# Listing of minimum direct gap, mean nearest-neighbour distance and surface energy for films with (11-20) faces that contain nitrogen

All values below come from PBEsol calculations in VASP 6.6.1 and give the minimum direct gap, mean nearest-neighbour distance and surface energy of 9 films with (11-20) faces that contain nitrogen.

```
crystal          crystal structure    film  minimum direct gap (eV)  mean nearest-neighbour distance (Å)  surface energy (J/m²)
ZnSiN2(11-20)                  R3m   7.6 Å                      1.2                                 1.76                    1.3
ZnGeN2(11-20)                 P3m1   7.9 Å                      0.2                                 1.85                    1.2
ScAlInN3(11-20)               P3m1   9.4 Å                      0.4                                 2.05                    2.2
AlGa2P2N(11-20)               P3m1   3.6 Å                      2.3                                 2.07                    0.5
ScInN2(11-20)                 R-3m   6.5 Å                      0.4                                 2.12                    2.1
NaSnN(11-20)                P6_3mc  10.0 Å                      0.7                                 2.19                    0.9
In2PN(11-20)                   R3m   7.6 Å                      0.7                                 2.21                    0.6
In3AsPN(11-20)                P3m1   6.0 Å                      0.7                                 2.34                    0.6
Ca2IN(11-20)                  R-3m   3.8 Å                      1.4                                 2.46                    0.4
```

Crystals with a larger mean nearest-neighbour distance tend to have a lower surface energy. Not every pair follows the rule. The mean nearest-neighbour distance of ScAlInN3(11-20) is larger than that of ZnSiN2(11-20), 2.05 Å against 1.76 Å, yet its surface energy, 2.2 J/m², is higher than that of ZnSiN2(11-20), 1.3 J/m².